Below are the mean nearest-neighbour distance, maximum atomic spin moment, electron affinity and ionisation energy for 12 sheets that contain bromine. All values come from rev-vdW-DF2 calculations that I ran in VASP 6.6.1.

```
crystal                    form  mean nearest-neighbour distance (Å)  max. spin moment of an atom (μB)  electron affinity (eV)  ionisation energy (eV)
MnZnBr4            single layer                               2.6470                             4.389                   4.747                   6.102
CrBr3                  3 layers                               2.5025                             2.905                   4.939                   6.317
CrBrO                  2 layers                               2.1400                             2.839                   4.942                   5.378
NiSnBr6            single layer                               2.5543                             1.339                   5.404                   6.532
Cu2ReBr6               2 layers                               2.3911                             2.166                   5.441                   5.732
CdNi2Br6           single layer                               2.5669                             1.353                   5.486                   6.312
CrSBr                  2 layers                               2.4216                             2.887                   5.542                   5.881
CrGaS2Br2          single layer                               2.4521                             2.838                   5.636                   6.051
Ni2BrCl3           single layer                               2.4083                             1.425                   5.646                   6.386
CoBr2      parallel, Br over Co                               2.5669                             2.423                   5.980                   6.047
CrFeBr6                2 layers                               2.5075                             3.740                   6.378                   6.502
FeBr3              single layer                               2.5302                             3.730                   6.517                   6.557
```

MnZnBr4 has the largest maximum atomic spin moment in the table, at 4.389 μB, and NiSnBr6 the smallest maximum atomic spin moment, at 1.339 μB. Within this table, the mean nearest-neighbour distance does not follow the maximum atomic spin moment in either direction. The 3 crystals that contain nickel have a mean maximum atomic spin moment of 1.372 μB. For the others the mean is 3.102 μB.